## The minimum direct gap and ionisation energy of films that contain sodium

Calculations with LAK in VASP provide the minimum direct gap and ionisation energy of 13 films that contain sodium, which are set out in the table below. The crystal structures used in these calculations had previously been relaxed with PBEsol.

```
crystal,crystal structure,film,minimum direct gap (eV),ionisation energy (eV)
NaBeAs(11-20),P6_3/mmc,3.8 Å,2.144,4.422
Na2BiSbS4(11-20),–,"8 Å, Sb at the surface",2.357,5.024
NaC(110),I4_1/acd,7.1 Å,3.742,5.234
NaNO2(100),Imm2,8.9 Å,2.885,5.774
Na2PS3(110),C2/m,11.1 Å,3.845,5.342
NaAsF6(001),–,"8 Å, F at the surface",6.288,10.502
NaAsBrF5(001),–,"8 Å, Br at the surface",3.750,7.837
Na2YBiS4(11-20),–,"8 Å, Y at the surface",3.268,5.305
NaZnP(100),P4/nmm,12.0 Å,1.373,3.959
NaCl(110),rock salt,4.0 Å,5.247,6.931
Na3Bi(10-10),P6_3/mmc,4.7 Å,0.221,2.766
NaBiS2(11-20),–,"8 Å, Bi at the surface",2.373,4.984
NaMgAs(100),P4/nmm,10.9 Å,1.448,4.387
```

Of all the crystals listed, NaAsF6(001) shows the highest ionisation energy (10.502 eV), while the lowest ionisation energy belongs to Na3Bi(10-10) (2.766 eV). In most cases, a crystal whose minimum direct gap is larger than that of another also has the higher ionisation energy of the two, though some pairs depart from this pattern. An exception can be seen in NaC(110) compared with NaNO2(100), since NaC(110) has a larger minimum direct gap (3.742 eV as opposed to 2.885 eV) but a lower ionisation energy (5.234 eV as opposed to 5.774 eV).